# Maximum shift of a host atom and defect formation energy of point defects in crystals that contain selenium from calculation

Using VASP, we computed the maximum shift of a host atom and defect formation energy of 9 point defects in crystals that contain selenium at the PBE+D3(BJ) level. The results are listed in the table.

```
crystal	crystal structure	defect	max. shift of a host atom (Å)	defect formation energy (eV)
WSe2	P6_3/mmc	Se vacancy, +0.8% biaxial strain in the (0001) plane, cell of 23 atoms	0.10	3.336
Mo4Te3SeS4	P3m1	Li interstitial, cell of 37 atoms	0.12	-1.468
HfPtSnSe6	P3m1	Se vacancy (site 4 of 6), cell of 35 atoms	0.07	3.889
WSeS	Cm	W vacancy (next to 1 S and 5 Se), cell of 23 atoms	0.49	4.750
Mo2Se3S	P3m1	Se-on-Mo antisite (next to 3 S and 3 Se), cell of 24 atoms	0.19	5.427
Sb2Te2Se	R-3m	Te-on-Se antisite, +2% biaxial strain in the (0001) plane, cell of 35 atoms	0.10	0.423
W2Mo2SeS7	Cm	Se-on-W antisite (next to 6 S), cell of 24 atoms	0.12	6.014
WMoSeS3	P3m1	Se-on-Mo antisite (next to 6 S), cell of 36 atoms	0.17	5.857
TiSn2Se3S3	P3m1	Se vacancy (site 3 of 3), cell of 35 atoms	0.70	1.311
```

Among the crystals considered, the Se-on-W antisite in W2Mo2SeS7 has the highest defect formation energy (6.014 eV), whereas the Li interstitial in Mo4Te3SeS4 has the lowest defect formation energy (-1.468 eV). Within this set, the defect formation energy and the maximum shift of a host atom show no clear relation to each other. Separating the 4 crystals that contain tungsten from the rest gives mean values of the defect formation energy of 4.989 eV and 1.916 eV, respectively. Each defect is neutral, and its energy is stated for atoms exchanged with the pure elements.